### Silicon-doped crystals compared by density of states near the Fermi level, distance to the site's neighbours and change in volume per atom

For 9 silicon-doped crystals, the density of states near the Fermi level, distance to the site's neighbours and change in volume per atom were calculated with r2SCAN in VASP 6.6.1, and the results are collected below.

```
crystal,crystal structure,defect,DOS within 0.4 eV of the Fermi level (states/eV per atom),mean distance to neighbours (Å),change in volume (%)
NiAsSe,P2_13,"Si-doped, cell of 24 atoms",0.459,2.375,-0.9
Al2Rh,antifluorite,"Si-doped, cell of 24 atoms",0.400,2.427,-0.7
Hf2Ge,I4/mcm,"Si-doped, cell of 24 atoms",0.383,2.760,-0.4
LiAl2Rh,Heusler,"Si-doped, cell of 32 atoms",0.342,2.532,-0.7
LaAl3Ag,I4mm,"Si-doped, cell of 45 atoms",0.277,2.617,-0.5
NbAl10W,P312,"Si-doped, cell of 48 atoms",0.272,2.776,-0.4
Ag,hcp,"Si-doped, cell of 36 atoms",0.264,2.877,-0.7
YC2,I4/mmm,"Si-doped, cell of 24 atoms",0.256,1.727,2.5
Ga2SbAs,R3m,"Si-doped, cell of 32 atoms",0.109,2.392,-2.1
```

The density of states near the Fermi level ranges from 0.109 states/eV per atom for Si-doped Ga2SbAs up to 0.459 states/eV per atom for Si-doped NiAsSe. The density of states near the Fermi level does not follow the change in volume per atom in any clear way here.